Calculated Young's modulus and elastic constant C44 of 11 crystals that contain titanium. Method MACE-MPA-0+D3(BJ), program MACE 0.3.16.

| crystal | Young's modulus (GPa) | C44 (GPa) |
|---|---|---|
| Ba2SrTi3O9 (P-3m1) | 278.00 | 105.21 |
| SrTi2PbO6 (Fm-3m) | 259.43 | 105.35 |
| Ti2Pt2SiGe (R3m) | 159.72 | 55.51 |
| Ti2AlCuO6 (R3) | 208.96 | 68.03 |
| Ba2Ti3PbO9 (P-3m1) | 261.13 | 96.29 |
| Zr2TiSe3S3 (P3m1) | 58.50 | 8.28 |
| Sr3ZrTi2O9 (P-3m1) | 251.89 | 108.85 |
| Zr3Hf4TiS16 (P-3m1) | 62.40 | 7.56 |
| BaTiO3 (R3m) | 163.18 | 49.62 |
| TiMnIrGe (F-43m) | 229.35 | 119.63 |
| Hf3TiO8 (P-43m) | 106.91 | 9.46 |

TiMnIrGe tops the table in elastic constant C44 with 119.63 GPa, and Zr3Hf4TiS16 comes last with 7.56 GPa. Crystals with a higher Young's modulus mostly have a higher elastic constant C44. Against the trend, Ba2SrTi3O9 has a higher Young's modulus than TiMnIrGe, 278.00 GPa against 229.35 GPa, while its elastic constant C44 of 105.21 GPa is lower than the 119.63 GPa of TiMnIrGe. 3 crystals contain strontium. Their mean elastic constant C44 is 106.47 GPa, that of the others 51.80 GPa.